# Calculated change in volume per atom and distance to the site's neighbours for point defects in crystals that contain niobium

This table lists change in volume per atom and distance to the site's neighbours for 11 point defects in crystals that contain niobium, all calculated with SevenNet-l3i5 in SevenNet.

```json
[
  {"crystal": "TaNbN2", "crystal structure": "P-6m2", "defect": "25% F", "change in volume (%)": 26.788, "mean distance to neighbours (Å)": 2.5760},
  {"crystal": "TaNb6N7", "crystal structure": "P-6m2", "defect": "14.3% F", "change in volume (%)": 15.847, "mean distance to neighbours (Å)": 2.5768},
  {"crystal": "Nb3AsP2", "crystal structure": "Imm2", "defect": "25% Pb", "change in volume (%)": 2.146, "mean distance to neighbours (Å)": 2.7732},
  {"crystal": "NbSiC2", "crystal structure": "P3m1", "defect": "In-doped, cell of 36 atoms", "change in volume (%)": 1.055, "mean distance to neighbours (Å)": 2.1989},
  {"crystal": "Sr2TiNbO6", "crystal structure": "P4/mmm", "defect": "16.7% N", "change in volume (%)": 0.136, "mean distance to neighbours (Å)": 2.0253},
  {"crystal": "NbCu2", "crystal structure": "cubic Laves", "defect": "Fe-doped, cell of 24 atoms", "change in volume (%)": -0.168, "mean distance to neighbours (Å)": 2.4265},
  {"crystal": "TaNbP2", "crystal structure": "Imm2", "defect": "Ti-doped, cell of 36 atoms", "change in volume (%)": -0.179, "mean distance to neighbours (Å)": 2.5093},
  {"crystal": "TaNbC2", "crystal structure": "R-3m", "defect": "25% N", "change in volume (%)": -0.782, "mean distance to neighbours (Å)": 2.2753},
  {"crystal": "Nb3Te", "crystal structure": "Pm-3n", "defect": "12.5% Se", "change in volume (%)": -1.109, "mean distance to neighbours (Å)": 2.9013},
  {"crystal": "NbRu3", "crystal structure": "P4/mmm", "defect": "8.33% Cu, −1.6% biaxial strain in the (001) plane", "change in volume (%)": -1.148, "mean distance to neighbours (Å)": 2.7217},
  {"crystal": "NbC", "crystal structure": "rock salt", "defect": "Cr-doped, cell of 32 atoms", "change in volume (%)": -1.177, "mean distance to neighbours (Å)": 2.1923}
]
```

Of all the crystals listed, Nb3Te with 12.5% Se comes out with the largest distance to the site's neighbours, 2.9013 Å, while Sr2TiNbO6 with 16.7% N has the smallest, 2.0253 Å. If you try to line up change in volume per atom against distance to the site's neighbours here, no pattern really shows up.